# Films with (010) faces, with calculated mean nearest-neighbour distance, ionisation energy and electron affinity

Listed below are 12 films with (010) faces together with their mean nearest-neighbour distance, ionisation energy and electron affinity. The values come from PBEsol calculations performed in GPAW.

```json
[
  {"crystal": "Ge3Sn2Te3Se2(010)", "crystal structure": "Cm", "film": "6.3 Å", "mean nearest-neighbour distance (Å)": 2.65, "ionisation energy (eV)": 4.499, "electron affinity (eV)": 4.30},
  {"crystal": "Ge5Te4S(010)", "crystal structure": "Cm", "film": "4.1 Å", "mean nearest-neighbour distance (Å)": 2.65, "ionisation energy (eV)": 4.568, "electron affinity (eV)": 4.05},
  {"crystal": "Hg6Te5Se(010)", "crystal structure": "Cm", "film": "20.5 Å", "mean nearest-neighbour distance (Å)": 2.74, "ionisation energy (eV)": 4.860, "electron affinity (eV)": 4.82},
  {"crystal": "ZnCu2GeSe2S2(010)", "crystal structure": "Pmn2_1", "film": "13.2 Å", "mean nearest-neighbour distance (Å)": 2.28, "ionisation energy (eV)": 4.900, "electron affinity (eV)": 4.30},
  {"crystal": "In2IBr(010)", "crystal structure": "Amm2", "film": "11.6 Å", "mean nearest-neighbour distance (Å)": 3.02, "ionisation energy (eV)": 4.948, "electron affinity (eV)": 3.71},
  {"crystal": "Mg2SeS(010)", "crystal structure": "Pmmn", "film": "21.3 Å", "mean nearest-neighbour distance (Å)": 2.60, "ionisation energy (eV)": 4.990, "electron affinity (eV)": 3.10},
  {"crystal": "AlIn3As2P2(010)", "crystal structure": "Cm", "film": "10.4 Å", "mean nearest-neighbour distance (Å)": 2.47, "ionisation energy (eV)": 5.143, "electron affinity (eV)": 4.27},
  {"crystal": "Al2Ga3As5(010)", "crystal structure": "Cm", "film": "4.0 Å", "mean nearest-neighbour distance (Å)": 2.41, "ionisation energy (eV)": 5.423, "electron affinity (eV)": 3.77},
  {"crystal": "GeSe2(010)", "crystal structure": "Fdd2", "film": "15.7 Å", "mean nearest-neighbour distance (Å)": 2.38, "ionisation energy (eV)": 5.830, "electron affinity (eV)": 4.51},
  {"crystal": "YVPb2O6(010)", "crystal structure": "Amm2", "film": "9.3 Å", "mean nearest-neighbour distance (Å)": 1.97, "ionisation energy (eV)": 6.084, "electron affinity (eV)": 3.76},
  {"crystal": "Al2O3(010)", "crystal structure": "Pbcn", "film": "4.8 Å", "mean nearest-neighbour distance (Å)": 1.82, "ionisation energy (eV)": 6.270, "electron affinity (eV)": 3.85},
  {"crystal": "ZrGeO4(010)", "crystal structure": "Cmmm", "film": "10.0 Å", "mean nearest-neighbour distance (Å)": 1.95, "ionisation energy (eV)": 6.967, "electron affinity (eV)": 6.34}
]
```

The mean nearest-neighbour distances range from 1.82 Å for Al2O3(010) to 3.02 Å for In2IBr(010). In general, the mean nearest-neighbour distance falls as the ionisation energy rises, though not in every case. One departure concerns AlIn3As2P2(010) and ZnCu2GeSe2S2(010). The ionisation energy is 5.143 eV for AlIn3As2P2(010) and 4.900 eV for ZnCu2GeSe2S2(010), while the mean nearest-neighbour distance is 2.47 Å and 2.28 Å respectively, so the mean nearest-neighbour distance of AlIn3As2P2(010) is larger despite the higher ionisation energy.